The table lists 15 selenium vacancies with their gap between filled and empty levels and maximum shift of a host atom. All values were calculated with PBE+D3(BJ) in GPAW 26.7.0.

| crystal | crystal structure | defect | gap between filled and empty levels (eV) | max. shift of a host atom (Å) |
|---|---|---|---|---|
| SnSeS | P3m1 | Se vacancy, +0.8% biaxial strain in the (0001) plane, cell of 26 atoms | 0.00 | 0.2 |
| Al8Se5S3 | P3m1 | Se vacancy (site 5 of 5), cell of 47 atoms | 1.03 | 0.4 |
| GaInSeS | P-6m2 | Se vacancy, cell of 31 atoms | 0.65 | 0.3 |
| Ga4TeSeS2 | P3m1 | Se vacancy, cell of 31 atoms | 0.00 | 0.2 |
| SiSe2 | Ibam | Se vacancy, cell of 35 atoms | 1.45 | 0.4 |
| Bi6TeSe5 | P3m1 | Se vacancy (site 2 of 5), cell of 35 atoms | 0.00 | 0.2 |
| WMoSe4 | P-6m2 | Se vacancy (next to 3 W), +0.75% biaxial strain in the (0001) plane, cell of 23 atoms | 0.48 | 0.1 |
| As2Se3 | C2/m | Se vacancy (site 3 of 3), cell of 29 atoms | 0.45 | 0.4 |
| Mo4TeSe7 | Pm | Se vacancy (site 5 of 7), cell of 23 atoms | 0.19 | 0.0 |
| W3MoSe6S2 | P3m1 | Se vacancy (site 6 of 6), cell of 35 atoms | 0.32 | 0.1 |
| Ga8Se7S | P3m1 | Se vacancy (site 7 of 7), cell of 47 atoms | 0.37 | 0.4 |
| WSe2 | P6_3/mmc | Se vacancy, −4.5% biaxial strain in the (0001) plane, cell of 23 atoms | 0.61 | 0.1 |
| MoSeS | Cm | Se vacancy (site 2 of 3), cell of 26 atoms | 0.39 | 0.1 |
| W2Se3S | P-6m2 | Se vacancy (site 1 of 3), cell of 35 atoms | 0.61 | 0.1 |
| W4TeSe7 | P3m1 | Se vacancy (site 7 of 7), cell of 35 atoms | 0.55 | 0.1 |

Knowing the gap between filled and empty levels of a crystal here does not help to guess its maximum shift of a host atom. Split the table in two. The 4 crystals that contain tellurium have a mean gap between filled and empty levels of 0.18 eV. The others have a mean of 0.58 eV.